This table lists the band gap on the k-point mesh and maximum atomic spin moment of 18 crystals of space group Cm, as calculated with PBE+U in VASP. Gaps under 0.1 eV are given as zero.

```
crystal,gap on the k-point mesh (eV),max. spin moment of an atom (μB)
Li4Ti5Ni3O16,0.3,1.8
Mn6CrBiO12,0.0,4.0
K2Na6Mn5O10,0.0,3.6
Co2SnPO7,0.0,2.9
Ba2Tl2CoO6,0.0,2.6
CsFe2P6O18,0.0,4.1
Sr4Mg3FeF16,3.6,3.8
Ti3TlNiO8,0.0,1.8
Zn3FeBiO6,0.9,4.2
Rb3Ti7FeO17,2.1,4.3
NaTi3MnO8,0.8,3.8
LiV2OF7,2.0,1.0
Cr2FeCo3O8,0.5,4.2
Ba5V2SbO10,1.2,1.8
Cr7SbO12,0.8,3.1
Na3Ti7FeO17,2.3,4.3
Rb6FeNiO5,1.6,3.6
Ca5EuAg3Si5,0.0,6.7
```

With 6.7 μB, Ca5EuAg3Si5 has the largest maximum atomic spin moment listed, while LiV2OF7 has the smallest at 1.0 μB. In these data, band gap on the k-point mesh and maximum atomic spin moment do not appear to be related in any clear way. The 3 crystals that contain nickel have a mean maximum atomic spin moment of 2.4 μB, the others one of 3.6 μB.

It remains open from these calculations whether each crystal can be made. Several of them exist only on paper.